We calculated the volume per atom, density of states near the Fermi level and density of 10 crystals that contain scandium with PBE in VASP 6.6.1 and give the results in the table. The mean atomic mass is not a calculated result. It follows directly from the formula.

| crystal | structure | volume per atom (Å³) | DOS within 0.2 eV of the Fermi level (states/eV per atom) | mean atomic mass (u) | density (g/cm³) |
|---|---|---|---|---|---|
| ScTiCN | R3m | 10.9 | 0.11 | 29.71 | 4.53 |
| Sc2AlP3 | P-6m2 | 18.4 | 0.18 | 34.97 | 3.16 |
| ScTaS2 | P-3m1 | 16.3 | 0.31 | 72.51 | 7.37 |
| LaScH4 | R-3m | 12.0 | 0.32 | 31.32 | 4.35 |
| Sc4AlInOs2 | Pmmm | 18.9 | 0.34 | 87.76 | 7.72 |
| ScAl2RuO6 | R3 | 10.1 | 0.57 | 29.60 | 4.89 |
| ScGa2Mo | Pmm2 | 17.4 | 0.73 | 70.09 | 6.69 |
| ScAu2 | cubic Laves | 19.8 | 1.48 | 146.30 | 12.28 |
| Sc3Cd | P6_3/mmc | 23.1 | 1.50 | 61.82 | 4.43 |
| YSc3N | Pm-3m | 20.1 | 1.72 | 47.56 | 3.94 |

The density of states near the Fermi level ranges from 0.11 states/eV per atom for ScTiCN up to 1.72 states/eV per atom for YSc3N. The volume per atom and the density of states near the Fermi level tend to go together. A larger volume per atom usually comes with a higher density of states near the Fermi level. One case against the tendency: Sc2AlP3 has a volume per atom of 18.4 Å³ and ScAl2RuO6 one of 10.1 Å³, but the density of states near the Fermi level of Sc2AlP3 (0.18 states/eV per atom) is lower than that of ScAl2RuO6 (0.57 states/eV per atom).